Calculated formation energy, density and volume per atom of crystals that contain tellurium

For this exercise I calculated the formation energy, density and volume per atom of 10 crystals that contain tellurium with rVV10, running the unnamed code, and collected the results in the table below. Unlike the other columns, the mean atomic mass needs no calculation beyond the formula.

| crystal | structure | mean atomic mass (u) | formation energy (eV/atom) | density (g/cm³) | volume per atom (Å³) |
|---|---|---|---|---|---|
| TiMo3Te4S4 | P3m1 | 81.2 | -0.565 | 6.02 | 22.398 |
| Al4Si4TeS3 | Pm | 37.0 | -0.567 | 2.60 | 23.605 |
| Hf3TaTeSe7 | P3m1 | 116.4 | -1.045 | 7.55 | 25.605 |
| W4Te7Se | Pm | 142.3 | -0.024 | 9.09 | 25.999 |
| Ge2TeS | Pmc2_1 | 76.2 | -0.214 | 4.78 | 26.490 |
| WMoTe4 | Cmm2 | 131.7 | -0.067 | 8.07 | 27.111 |
| Sn3TeSe5 | R3 | 97.6 | -0.258 | 5.79 | 27.976 |
| YGa3GeTe7 | P3m1 | 105.3 | -0.373 | 5.84 | 29.944 |
| Sn2Te2SeS | Cm | 100.6 | -0.147 | 5.32 | 31.391 |
| BiTeCl | P6_3mc | 124.0 | -0.683 | 6.13 | 33.602 |

On the whole, mean atomic mass rises with density in this table, though not in every case. Compare TiMo3Te4S4 with Sn2Te2SeS: with density values of 6.02 g/cm³ and 5.32 g/cm³, the density of TiMo3Te4S4 is higher. Its mean atomic mass, however, is lower, at 81.2 u against 100.6 u. Sn2Te2SeS is less dense than TiMo3Te4S4 even though its atoms are heavier. The reason is that they take up more room: 31.391 Å³ per atom against 22.398 Å³. Since density is the mean atomic mass divided by the volume per atom, this explains it fully. Compare TiMo3Te4S4 and BiTeCl: almost equal in density, at 6.02 g/cm³ and 6.13 g/cm³, yet far apart in mean atomic mass, at 81.2 u and 124.0 u. The highest density in the table belongs to W4Te7Se (9.09 g/cm³), the lowest to Al4Si4TeS3 (2.60 g/cm³). Calculations of this kind do not tell us whether all of these crystals can be made, and some of them exist only on paper.